**Calculated mean nearest-neighbour distance and minimum direct gap of crystals of three elements**

The mean nearest-neighbour distance and minimum direct gap below were calculated for 10 crystals of three elements with PBEsol, using SIESTA 5.4.2.

```
crystal,mean nearest-neighbour distance (Å),minimum direct gap (eV)
HfGe3O8 (P-42m),1.8571,1.50
InCuO2 (R-3m),1.9230,0.59
ZrGeO4 (P-4m2),1.9687,0.82
InAlN2 (R-3m),2.1495,2.15
Na3InF6 (Fm-3m),2.2654,4.73
Sr2ClF3 (R3m),2.5001,5.95
AgAsSe2 (P3m1),2.5164,0.42
K2PdCl4 (P4/mmm),2.5595,1.49
Cs4SnS4 (P-43m),2.9050,2.18
Rb2PtTe2 (Immm),3.0251,1.28
```

The minimum direct gap is largest for Sr2ClF3, at 5.95 eV, and smallest for AgAsSe2, at 0.42 eV. No clear link between mean nearest-neighbour distance and minimum direct gap appears here.